Net spin moment per atom and formation energy of crystals of space group Pmc2_1 that contain fluorine

This table holds calculated values of net spin moment per atom and formation energy for 8 crystals of space group Pmc2_1 that contain fluorine. The calculations used PBE+U and were run in VASP 6.6.1.

| crystal | net moment per atom (μB) | formation energy (eV/atom) |
|---|---|---|
| RbVF5 | 0.00 | -3.165 |
| RbKCr2F10 | 0.00 | -2.885 |
| Rb2VCrF10 | 0.00 | -3.028 |
| Cs2VCrF10 | 0.00 | -3.045 |
| Na5VF9 | 0.07 | -3.024 |
| K2VCrF10 | 0.21 | -3.018 |
| MnTl4BiF9 | 0.33 | -2.403 |
| CsMnF5 | 0.43 | -2.795 |

In most pairs of crystals, the one with the higher formation energy also has the larger net spin moment per atom. Compare RbKCr2F10 and Na5VF9: the formation energy is -2.885 eV/atom for RbKCr2F10 and -3.024 eV/atom for Na5VF9, while the net spin moment per atom is 0.00 μB and 0.07 μB. Against the tendency, the net spin moment per atom of RbKCr2F10 is smaller. Cs2VCrF10 and K2VCrF10 have nearly the same formation energy, -3.045 eV/atom and -3.018 eV/atom, but clearly different net spin moments per atom, 0.00 μB and 0.21 μB.